The following table gives calculated values for the basal-plane thermal expansion coefficient at 300 K, Debye temperature and density of 6 crystals of two elements. The calculations were carried out in VASP with r2SCAN.

\begin{tabular}{lrrrr}
\hline
crystal & structure & basal-plane thermal expansion coefficient at 300 K (×10⁻⁶/K) & elastic Debye temperature (K) & density (g/cm³) \\
\hline
SiC & P6\_3mc & 2.25 & 1196.02 & 3.23 \\
GaSb & wurtzite & 6.27 & 264.68 & 5.52 \\
CrSi2 & P6\_222 & 7.80 & 847.88 & 5.17 \\
ZrO2 & P4\_2/nmc & 8.63 & 523.21 & 6.04 \\
TaPd & P4/mmm & 8.77 & 304.26 & 14.81 \\
HgTe & P3\_221 & 30.19 & 111.82 & 8.32 \\
\hline
\end{tabular}

When we compare density and Debye temperature, we find that they tend to move in opposite directions: a higher density mostly goes with a lower Debye temperature. The tendency does not hold for every pair. Compare ZrO2 and GaSb: ZrO2 has the higher density (6.04 g/cm³ against 5.52 g/cm³), while its Debye temperature is higher (523.21 K against 264.68 K). Of the crystals in the table, SiC has the highest Debye temperature, 1196.02 K, and HgTe has the lowest, 111.82 K.